### A computational survey of mean nearest-neighbour distances in crystals that contain osmium

This table collects r2SCAN results for the mean nearest-neighbour distances of 10 crystals that contain osmium. I performed the calculations with GPAW. I list the mean atomic mass for reference. It follows from the chemical formula rather than from the calculations.

| crystal | mean nearest-neighbour distance (Å) | mean atomic mass (u) |
|---|---|---|
| CrOsO6 (P4/mbm) | 1.82 | 42.3 |
| OsC2 (Pmmn) | 1.60 | 71.4 |
| Al2Os (Immm) | 2.58 | 81.4 |
| OsS2 (rutile) | 2.32 | 84.8 |
| OsSi (CsCl type) | 2.54 | 109.2 |
| OsSe2 (rutile) | 2.44 | 116.1 |
| TiOsTe (half-Heusler) | 2.65 | 121.9 |
| Ta2VOs (Heusler) | 2.74 | 150.8 |
| ZrOs2 (P6_3/mmc) | 2.70 | 157.2 |
| HfOs2 (P6_3/mmc) | 2.69 | 186.3 |

The mean nearest-neighbour distance ranges from 1.60 Å for OsC2 to 2.74 Å for Ta2VOs. As a rule, though not without exceptions, the crystals with a larger mean nearest-neighbour distance are also those whose mean atomic mass is higher. An exception: Al2Os has a larger mean nearest-neighbour distance than OsSe2 (2.58 Å against 2.44 Å), yet its mean atomic mass of 81.4 u is lower than the 116.1 u of OsSe2. The tendency fails as well for Ta2VOs against HfOs2: the mean nearest-neighbour distance is larger for Ta2VOs (2.74 Å vs. 2.69 Å), but the mean atomic mass of Ta2VOs is lower (150.8 u vs. 186.3 u). A nearly identical mean nearest-neighbour distance (2.65 Å for TiOsTe, 2.69 Å for HfOs2) does not imply a similar mean atomic mass: the values are 121.9 u and 186.3 u.